## Density of states near the Fermi level and Fermi velocity for a set of crystals of three elements

For 9 crystals of three elements we computed the density of states near the Fermi level and Fermi velocity at the PBE level in ABINIT 10.8.3. The results are given in the following table. All calculations start from structures relaxed with PBEsol. We list the mean atomic mass for reference. It is taken from the formula rather than computed.

| crystal | DOS within 0.2 eV of the Fermi level (states/eV per atom) | mean Fermi velocity (×10⁵ m/s) | mean atomic mass (u) |
|---|---|---|---|
| FeCoN2 (P-4m2) | 0.63 | 3.33 | 36 |
| ZrTiSi2 (Pmmm) | 0.51 | 4.68 | 49 |
| ZrNbC2 (R-3m) | 0.31 | 6.34 | 52 |
| Al2CoRu (P4/mmm) | 0.57 | 3.82 | 53 |
| HfMoN2 (P-6m2) | 0.61 | 2.81 | 76 |
| ZnCrTe2 (R-3m) | 0.44 | 4.38 | 93 |
| WMoN (R3m) | 0.55 | 4.00 | 98 |
| Ga2FeAu (P4/mmm) | 0.47 | 4.11 | 98 |
| Hg2SeS (P4/mmm) | 0.45 | 5.88 | 128 |

The density of states near the Fermi level and the Fermi velocity mostly move in opposite directions here. A crystal with a higher density of states near the Fermi level usually has a lower Fermi velocity. For FeCoN2 against HfMoN2 it works the other way: the higher density of states near the Fermi level belongs to FeCoN2 (0.63 states/eV per atom against 0.61 states/eV per atom), but the Fermi velocity of FeCoN2 is higher (3.33 ×10⁵ m/s against 2.81 ×10⁵ m/s). If we take only the 3 crystals that contain nitrogen, the mean density of states near the Fermi level is 0.60 states/eV per atom. For the rest it is 0.46 states/eV per atom. Of all the crystals listed, FeCoN2 has the highest density of states near the Fermi level at 0.63 states/eV per atom, while ZrNbC2 has the lowest at 0.31 states/eV per atom.